In this example, VASP and PBE were used to calculate the density and volume per atom for 9 crystals that contain iodine, and the results are collected in the table below. The column with the mean atomic mass is worked out from the formula and is not an output of the calculations.

```json
[
  {"crystal": "Hg2ICl", "structure": "P4/mmm", "mean atomic mass (u)": 141, "density (g/cm³)": 6.392, "volume per atom (Å³)": 36.60},
  {"crystal": "Hg3SI", "structure": "P4mm", "mean atomic mass (u)": 152, "density (g/cm³)": 6.390, "volume per atom (Å³)": 39.54},
  {"crystal": "NbI7", "structure": "Im-3m", "mean atomic mass (u)": 123, "density (g/cm³)": 6.335, "volume per atom (Å³)": 32.15},
  {"crystal": "Tm2I3", "structure": "Pm-3m", "mean atomic mass (u)": 144, "density (g/cm³)": 5.742, "volume per atom (Å³)": 41.56},
  {"crystal": "MgI2", "structure": "fluorite", "mean atomic mass (u)": 93, "density (g/cm³)": 4.337, "volume per atom (Å³)": 35.49},
  {"crystal": "Si2I", "structure": "P4/nmm", "mean atomic mass (u)": 61, "density (g/cm³)": 4.114, "volume per atom (Å³)": 24.63},
  {"crystal": "Be3I2", "structure": "R-3m", "mean atomic mass (u)": 56, "density (g/cm³)": 3.972, "volume per atom (Å³)": 23.48},
  {"crystal": "Cd2I3", "structure": "Pmmm", "mean atomic mass (u)": 121, "density (g/cm³)": 3.697, "volume per atom (Å³)": 54.39},
  {"crystal": "Y3Mg2I2", "structure": "P6/mmm", "mean atomic mass (u)": 81, "density (g/cm³)": 3.413, "volume per atom (Å³)": 39.56}
]
```

Among these crystals, Hg2ICl has the highest density (6.392 g/cm³). The lowest value, 3.413 g/cm³, is found for Y3Mg2I2. Next, compare mean atomic mass and density. In this table, a higher mean atomic mass usually goes along with a higher density. Looking closely, Cd2I3 and Si2I do not fit the pattern. The mean atomic mass is 121 u for Cd2I3 and 61 u for Si2I, while the density is 3.697 g/cm³ for Cd2I3 and 4.114 g/cm³ for Si2I, so the density of Cd2I3 is lower. Compare the volumes per atom: 54.39 Å³ for Cd2I3 and 24.63 Å³ for Si2I. This explains why Cd2I3 is the less dense crystal even though its atoms are heavier, because density is mean atomic mass divided by volume per atom. Look at NbI7 next to Cd2I3. Both have about the same mean atomic mass (123 u against 121 u), but the density is 6.335 g/cm³ for NbI7 and 3.697 g/cm³ for Cd2I3.